# Calculated density of states near the Fermi level and work function of films that contain tungsten

All density of states near the Fermi level and work function values in the following table come from r2SCAN calculations in VASP. The table covers 11 films that contain tungsten. The crystal structures come from an earlier relaxation with LDA.

| crystal | crystal structure | film | DOS within 0.2 eV of the Fermi level (states/eV per atom) | work function (eV) |
|---|---|---|---|---|
| Nb2W3Mo2(100) | C2/m | 9.9 Å | 0.7 | 3.85 |
| W3Mo2(100) | C2/m | 6.4 Å | 0.9 | 4.39 |
| W2Mo(110) | Cmme | 3.8 Å | 0.9 | 4.16 |
| W3Si4Ge2(110) | C2/m | 7.6 Å | 0.4 | 4.29 |
| Al5W(10-10) | P6_322 | 8.4 Å | 0.4 | 4.23 |
| AlCoW(0001) | P3_112 | 8.5 Å | 0.6 | 4.61 |
| Ta3W2N5(11-20) | – | 7 Å, W at the surface | 0.5 | 4.94 |
| NbW(010) | Cmmm | 9.0 Å | 0.8 | 4.70 |
| TiTaW2(010) | Cmm2 | 9.0 Å | 1.1 | 4.83 |
| W3Mo(010) | Cmmm | 6.7 Å | 0.8 | 4.85 |
| TiWO4(100) | I-4m2 | 3.9 Å | 0.5 | 3.81 |

In this table, work function and density of states near the Fermi level are not related in any clear way.